**Point defects in crystals that contain selenium: calculated density of states near the Fermi level, change in volume per atom and distance to the site's neighbours**

The following table contains calculated density of states near the Fermi level, change in volume per atom and distance to the site's neighbours for 10 point defects in crystals that contain selenium. All calculations used PBE+D3(BJ) and were run in VASP.

| crystal | crystal structure | defect | DOS within 0.4 eV of the Fermi level (states/eV per atom) | change in volume (%) | mean distance to neighbours (Å) |
|---|---|---|---|---|---|
| TaWMo2Se8 | P-6m2 | 16.7% Sb | 0.3 | 2.45 | 2.7411 |
| Re2SeS3 | Pm | Bi-doped, cell of 24 atoms | 0.3 | 2.10 | 2.8709 |
| TiSeS | P3m1 | 16.7% Sb | 0.3 | 1.26 | 2.9220 |
| Pt2TeSeS2 | P3m1 | Cl-doped, cell of 24 atoms | 0.3 | 1.24 | 2.5817 |
| NbWSe2S2 | P-6m2 | Br-doped, cell of 24 atoms | 0.5 | 0.15 | 2.6237 |
| Ta2W2TeSe7 | P3m1 | Br-doped, cell of 36 atoms | 0.4 | −0.56 | 2.6313 |
| HfTeSe | P3m1 | P-doped, cell of 27 atoms | 0.2 | −0.62 | 2.5136 |
| TaSe2 | CdI2 type | 5.56% P, −3% biaxial strain in the (0001) plane | 0.4 | −0.63 | 2.4604 |
| NbMoSe4 | P-6m2 | 6.25% As | 0.4 | −1.13 | 2.5799 |
| PtSnSe4 | P-3m1 | N-doped, cell of 24 atoms | 0.3 | −2.70 | 2.1664 |

TaWMo2Se8 with 16.7% Sb shows the largest change in volume per atom of all entries, 2.45 %. At the other end of the range lies N-doped PtSnSe4, with −2.70 %. There is a broad tendency for the distance to the site's neighbours to increase with the change in volume per atom: entries with a larger change in volume per atom mostly show a larger distance to the site's neighbours. A comparison of TaWMo2Se8 with 16.7% Sb and TiSeS with 16.7% Sb runs against this tendency. TaWMo2Se8 with 16.7% Sb has the larger change in volume per atom of the two (2.45 % against 1.26 %), while its distance to the site's neighbours (2.7411 Å) is smaller than that of TiSeS with 16.7% Sb (2.9220 Å).